For this part of the work we calculated the maximum atomic spin moment and gap between filled and empty levels of 9 point defects in crystals that contain antimony, using PBE as implemented in SIESTA, and the results are collected in the table below. Before these calculations, the crystal structures had been relaxed with PBEsol.

```
crystal	crystal structure	defect	max. spin moment of an atom (μB)	gap between filled and empty levels (eV)
MnBiSbTe4	–	Sn-doped, sheet, cell of 28 atoms	4.389	0.00
BaMn2Sb2	I4/mmm	Sr-doped, cell of 25 atoms	3.635	0.10
Ga3Sb2As	Pm	Ti-doped, cell of 24 atoms	0.763	0.00
Sb2S2IBr	–	25% Se, sheet	0.288	0.03
BaSb2O6	P-31m	Sb interstitial, cell of 28 atoms	0.255	0.06
Al3Ga4Sb7	R3m	Al vacancy (site 3 of 3), cell of 41 atoms	0.199	0.00
Al3In2SbAs4	R3m	As vacancy (site 3 of 4), cell of 29 atoms	0.165	0.00
Na3SbO3	I-43m	Na vacancy, cell of 27 atoms	0.121	0.06
Ga5Sb2AsP2	Cm	Ga-on-Sb antisite (site 2 of 2), cell of 30 atoms	0.000	0.00
```

Of all the entries, Sn-doped MnBiSbTe4 shows the largest maximum atomic spin moment, namely 4.389 μB, and the Ga-on-Sb antisite in Ga5Sb2AsP2 the smallest, namely 0.000 μB. As far as this table shows, the maximum atomic spin moment and the gap between filled and empty levels vary independently of each other.